Here we have 8 crystals of space group P6_3/mmc that contain oxygen, and for each one the table lists the density and volume per atom, which we calculated with PBEsol in VASP.

```
crystal  density (g/cm³)  volume per atom (Å³)
ZnO                  5.9                 11.37
SnO                  6.0                 18.78
Ti2O                 5.2                 11.97
LiO                  2.4                  7.97
ScHO2                3.3                  9.95
PbO                  9.1                 20.38
CsTlO2               8.6                 17.93
CaO                  2.9                 16.15
```

Among these crystals, PbO has the largest volume per atom, 20.38 Å³, while LiO has the smallest, 7.97 Å³. Now compare density with volume per atom: crystals with a higher density mostly have a larger volume per atom too.

Against the trend, ZnO has a higher density than CaO, 5.9 g/cm³ against 2.9 g/cm³, and a volume per atom that is smaller, 11.37 Å³ against 16.15 Å³. Taking the mean atomic mass in u and dividing it by the volume per atom in Å³ gives the density, once we multiply by 1.6605 to express it in g/cm³. For ZnO and SnO the density hardly differs (5.9 g/cm³ and 6.0 g/cm³), while the volume per atom clearly does (11.37 Å³ and 18.78 Å³).